This exercise uses 6 crystals of space group P-6m2. Their net spin moment per atom and mean nearest-neighbour distance come from calculations with r2SCAN in VASP. Note the mean atomic mass column. It is taken from the formula, not from the calculations.

| crystal | net moment per atom (μB) | mean nearest-neighbour distance (Å) | mean atomic mass (u) |
|---|---|---|---|
| Cr2SbTe | 1.755 | 2.805 | 88 |
| FeCo2 | 2.077 | 2.468 | 58 |
| Cs2V2I3Br3 | 0.600 | 2.989 | 99 |
| Co3Mo | 1.203 | 2.481 | 68 |
| Ti6CrAlC4 | 0.196 | 2.233 | 35 |
| ZrTiN2 | 0.178 | 2.194 | 42 |

There is a trend. A larger mean nearest-neighbour distance tends to go with a higher mean atomic mass. The trend fails for Ti6CrAlC4 and ZrTiN2. Their mean nearest-neighbour distance values are 2.233 Å and 2.194 Å. Their mean atomic mass values are 35 u and 42 u. The mean atomic mass of Ti6CrAlC4 is lower, although its mean nearest-neighbour distance is larger. Cs2V2I3Br3 has the largest mean nearest-neighbour distance in the table, 2.989 Å. The smallest mean nearest-neighbour distance belongs to ZrTiN2, with 2.194 Å.